The table contains 10 crystals of space group R-3m. For each crystal it shows the minimum optical phonon frequency, minimum direct gap and maximum zone-centre phonon frequency without LO shift, calculated with PBE in Quantum ESPRESSO 7.5.

```
crystal    min. optical phonon at Γ (cm⁻¹)  minimum direct gap (eV)  max. phonon at Γ, no LO shift (cm⁻¹)
Y2ScAlN4                                99                    1.325                                 627.4
Sr2TeO                                  84                    1.099                                 240.9
YGaN2                                   77                    1.705                                 569.5
CsNaF2                                  71                    5.487                                 253.9
CsNaCl2                                 69                    4.604                                 153.7
MgZnSe2                                 41                    0.629                                 261.2
Cs2IBr                                  40                    3.876                                  67.1
Pb2SeS                                  32                    0.468                                 181.7
K2CdSe2O6                              -46                    3.782                                 777.0
GePbCl4                               -109                    3.126                                 181.0
```

The minimum direct gap does not follow the maximum zone-centre phonon frequency without LO shift in any clear way for these crystals.

A reminder on reading the phonon table: negative entries are not real negative frequencies but imaginary ones. Where they appear, the structure is not stable in this form.